This table lists the minimum direct gap, electron affinity and ionisation energy of 18 films that contain gallium. The values were calculated with HSE06@PBE in GPAW. The structures used here come from an earlier relaxation with PBE.

| crystal | crystal structure | film | minimum direct gap (eV) | electron affinity (eV) | ionisation energy (eV) |
|---|---|---|---|---|---|
| Al2Ga3SbN6(100) | – | 10 Å, Sb at the surface | 3.39 | 2.56 | 5.9 |
| GaAl3N4(010) | Cm | 7.9 Å | 3.62 | 2.95 | 6.6 |
| LiGaS2(110) | I-42d | 4.0 Å | 4.32 | 3.04 | 7.1 |
| Ga2TeS2(100) | I4_1md | 14.5 Å | 2.72 | 3.13 | 5.8 |
| GaAlN2(11-20) | P3m1 | 9.5 Å | 3.49 | 3.22 | 6.7 |
| AlGaSbAs(11-20) | R3m | 4.2 Å | 2.14 | 3.47 | 5.5 |
| Ga5SbP4(100) | Imm2 | 4.0 Å | 2.37 | 3.49 | 5.9 |
| Ga4SbAsP2(100) | – | 8 Å, Sb at the surface | 2.30 | 3.52 | 5.5 |
| GaP(11-20) | wurtzite | 3.9 Å | 2.80 | 3.52 | 6.3 |
| Ga3AlN4(11-20) | P3m1 | 6.4 Å | 3.16 | 3.59 | 6.8 |
| GaAs(11-20) | wurtzite | 10.1 Å | 1.69 | 3.77 | 5.5 |
| GaAlAs2(11-20) | R3m | 8.1 Å | 2.01 | 3.78 | 5.5 |
| Al2GaSb3(010) | Imm2 | 19.8 Å | 1.52 | 3.85 | 5.0 |
| GaAlP2(11-20) | R3m | 11.7 Å | 2.43 | 4.06 | 6.0 |
| AlGa2In3N6(10-10) | P31m | 15.2 Å | 1.62 | 4.41 | 6.0 |
| GaInN2(110) | I-42d | 5.1 Å | 1.56 | 4.57 | 6.1 |
| Ga2O3(100) | C2/m | 6.1 Å | 3.69 | 4.73 | 8.4 |
| GaPO4(100) | I-4 | 10.0 Å | 4.98 | 4.82 | 9.8 |

Most crystals with a larger minimum direct gap also show a higher ionisation energy. This does not have to hold for every pair. Comparing Ga2TeS2(100) and GaInN2(110) shows an exception. The minimum direct gap is larger for Ga2TeS2(100) (2.72 eV) than for GaInN2(110) (1.56 eV). The ionisation energy, however, is lower for Ga2TeS2(100) (5.8 eV) than for GaInN2(110) (6.1 eV). The 4 crystals that contain arsenic have a mean minimum direct gap of 2.04 eV. The other crystals have a mean minimum direct gap of 2.98 eV.